The following table collects calculated values of the minimum direct gap, electron affinity and ionisation energy for 17 films that contain gallium. Each value was obtained with LAK, as implemented in VASP 6.6.1. The structures were not relaxed at the level used here. They were relaxed beforehand with PBEsol.

| crystal | crystal structure | film | minimum direct gap (eV) | electron affinity (eV) | ionisation energy (eV) |
|---|---|---|---|---|---|
| AlGaO3(11-20) | R3c | 9.8 Å | 2.90 | 4.5 | 7.441 |
| AlGaSbAs(11-20) | P3m1 | 8.3 Å | 1.71 | 3.8 | 5.157 |
| GaTlTe2(101) | I4/mcm | 7.9 Å | 1.50 | 3.7 | 4.900 |
| GaSb(110) | zinc blende | 4.3 Å | 1.59 | 3.8 | 4.903 |
| AlGaPN(11-20) | P3m1 | 7.0 Å | 1.72 | 3.9 | 5.659 |
| Ga2Se3(010) | Cc | 17.5 Å | 2.01 | 3.8 | 5.660 |
| AlGaSbP(11-20) | P3m1 | 8.2 Å | 1.68 | 3.7 | 5.228 |
| GaInS2(100) | Pmn2_1 | 3.8 Å | 1.84 | 4.3 | 5.886 |
| Ga2InSb2P(010) | Imm2 | 8.6 Å | 0.45 | 4.1 | 4.559 |
| Al2Ga2P3Cl3(100) | – | 10 Å, P at the surface | 2.00 | 3.8 | 5.793 |
| Ga4InP5(11-20) | R3m | 3.9 Å | 2.45 | 3.6 | 5.863 |
| GaIn2N3(110) | – | 11 Å, Ga at the surface | 0.69 | 5.1 | 5.781 |
| Al2GaSb3(100) | Imm2 | 8.7 Å | 1.11 | 3.9 | 4.912 |
| AlGa2SbAs2(010) | Imm2 | 4.1 Å | 1.42 | 3.7 | 5.092 |
| GaInSb2(11-20) | P3m1 | 8.9 Å | 1.45 | 3.7 | 4.883 |
| Al2Ga2SbP2Cl3(100) | – | 10 Å, Sb at the surface | 1.81 | 3.5 | 5.240 |
| GaIn4SbAs4(11-20) | R3m | 4.3 Å | 1.92 | 3.5 | 5.208 |

A higher ionisation energy usually goes together with a larger minimum direct gap in this table. GaIn2N3(110) and AlGaSbAs(11-20) run against this tendency. GaIn2N3(110) has the higher ionisation energy (5.781 eV against 5.157 eV), yet its minimum direct gap is smaller (0.69 eV against 1.71 eV). Ga4InP5(11-20) and GaIn2N3(110) have nearly the same ionisation energy, at 5.863 eV and 5.781 eV. Their minimum direct gaps, however, differ clearly: 2.45 eV and 0.69 eV.